### Table of mean nearest-neighbour distance and surface energy for films that contain tin

This table gives calculated values of the mean nearest-neighbour distance and surface energy for 16 films that contain tin. All values come from PBEsol calculations run in VASP 6.6.1.

| crystal | crystal structure | film | mean nearest-neighbour distance (Å) | surface energy (J/m²) |
|---|---|---|---|---|
| Si2SnN4(010) | P2_1/m | 4.6 Å | 1.73 | 2.27 |
| SnO2(100) | rutile | 11.9 Å | 2.04 | 1.29 |
| Si2Ge2SnC(100) | Imm2 | 7.5 Å | 2.08 | 1.20 |
| NiCu2Sn(100) | Pmn2_1 | 4.3 Å | 2.51 | 1.24 |
| CoSn(10-10) | P6/mmm | 12.1 Å | 2.51 | 1.43 |
| ZrNiSn(110) | half-Heusler | 8.6 Å | 2.53 | 2.08 |
| Cu3Sn(001) | Pmmn | 9.6 Å | 2.56 | 0.98 |
| TiRu2Sn(110) | Heusler | 8.8 Å | 2.57 | 2.26 |
| InNiAuSn(11-20) | P3m1 | 6.2 Å | 2.58 | 1.04 |
| GeSnTeSe(11-20) | R3m | 6.3 Å | 2.64 | 0.44 |
| SnPbSeS(11-20) | R3m | 4.2 Å | 2.67 | 0.23 |
| AgPd2Sn2(11-20) | P3m1 | 6.7 Å | 2.68 | 0.97 |
| CdSnTeSe(11-20) | R3m | 8.5 Å | 2.73 | 0.30 |
| Mg6SiSn2(001) | Immm | 7.0 Å | 2.79 | 0.76 |
| Sn4Pb2Te3Se3(110) | P2/m | 7.6 Å | 2.83 | 0.38 |
| LiInSn(110) | half-Heusler | 9.4 Å | 2.87 | 0.54 |

On the whole, the surface energy falls as the mean nearest-neighbour distance rises: where the mean nearest-neighbour distance is larger, the surface energy is mostly lower. TiRu2Sn(110) and Si2Ge2SnC(100) go against this tendency. The mean nearest-neighbour distance is 2.57 Å for TiRu2Sn(110) and 2.08 Å for Si2Ge2SnC(100), so it is larger for TiRu2Sn(110), but the surface energy of TiRu2Sn(110) is higher: 2.26 J/m² compared with 1.20 J/m².